# On the minimum direct gaps of crystals of space group P3m1 that contain selenium

For 14 crystals of space group P3m1 that contain selenium, the minimum direct gaps were calculated with HSE06+D3(BJ) in VASP, and the results are collected in the following table. Relaxation of the crystal structures had been carried out with PBE before the present calculations were made. The mean atomic mass given in the table is not a result of the calculations but follows directly from the formula.

```
crystal      minimum direct gap (eV)  mean atomic mass (u)
Mg6Se5S                        3.624                    48
Zn6Se5S                        2.365                    68
Zn2CdSe3                       1.750                    80
Cd2SeS                         1.670                    84
Cd5PbSe6                       1.650                   104
ZnCdTeSe                       1.555                    96
Cd6Se5S                        1.536                    92
Be2CdHgSe4                     1.498                    81
Mg3ZnHg2Se6                    1.317                    84
ZnCdHgSe3                      0.780                   103
CdHgSeS                        0.717                   106
Cd4Hg2Se5S                     0.716                   106
Hg5PbSe6                       0.436                   140
Zn3HgTe2Se2                    0.412                   101
```

Of all entries, the minimum direct gap of Mg6Se5S is the largest, with 3.624 eV. The minimum direct gap of Zn3HgTe2Se2 is the smallest, with 0.412 eV. Crystals with a larger minimum direct gap tend to have a lower mean atomic mass. Comparison of Cd5PbSe6 with Mg3ZnHg2Se6 shows a departure from this pattern. The minimum direct gap of Cd5PbSe6 is larger (1.650 eV compared with 1.317 eV), whereas its mean atomic mass is higher (104 u compared with 84 u). When the 7 crystals that contain mercury are taken separately, their minimum direct gaps average 0.839 eV. The other crystals average 2.021 eV.